We ran SCAN calculations in GPAW 26.7.0 for 11 crystals that contain scandium. The table shows the resulting band gaps. Structure relaxation was a separate step. It used another method, PBEsol. The mean atomic mass is taken from the formula. It is not a result of the calculations.

```json
[
  {"crystal": "ScN (P6_3/mmc)", "band gap (eV)": 0.846, "mean atomic mass (u)": 29.5},
  {"crystal": "ScGaO3 (P3m1)", "band gap (eV)": 3.264, "mean atomic mass (u)": 32.5},
  {"crystal": "ScAl2In3N6 (Cm)", "band gap (eV)": 1.493, "mean atomic mass (u)": 44.0},
  {"crystal": "LaScO3 (P3m1)", "band gap (eV)": 4.003, "mean atomic mass (u)": 46.4},
  {"crystal": "ScTaO4 (P-4m2)", "band gap (eV)": 2.984, "mean atomic mass (u)": 48.3},
  {"crystal": "ScGaCu2 (Heusler)", "band gap (eV)": 0.000, "mean atomic mass (u)": 60.4},
  {"crystal": "BaScGa8 (C2/m)", "band gap (eV)": 0.000, "mean atomic mass (u)": 74.0},
  {"crystal": "ScNiSb (half-Heusler)", "band gap (eV)": 0.377, "mean atomic mass (u)": 75.1},
  {"crystal": "ScGaPd2 (Heusler)", "band gap (eV)": 0.000, "mean atomic mass (u)": 81.9},
  {"crystal": "ScInAg2 (Heusler)", "band gap (eV)": 0.000, "mean atomic mass (u)": 93.9},
  {"crystal": "Sc2TaNbRu4 (P4/mmm)", "band gap (eV)": 0.000, "mean atomic mass (u)": 96.0}
]
```

As a rule, a larger band gap comes with a lower mean atomic mass. There may be exceptions. Compare LaScO3 (band gap 4.003 eV, mean atomic mass 46.4 u) with ScN (band gap 0.846 eV, mean atomic mass 29.5 u). LaScO3 has the larger band gap, yet the higher mean atomic mass. Of the crystals listed, 3 contain oxygen. Their band gap averages 3.417 eV, against 0.340 eV for the others.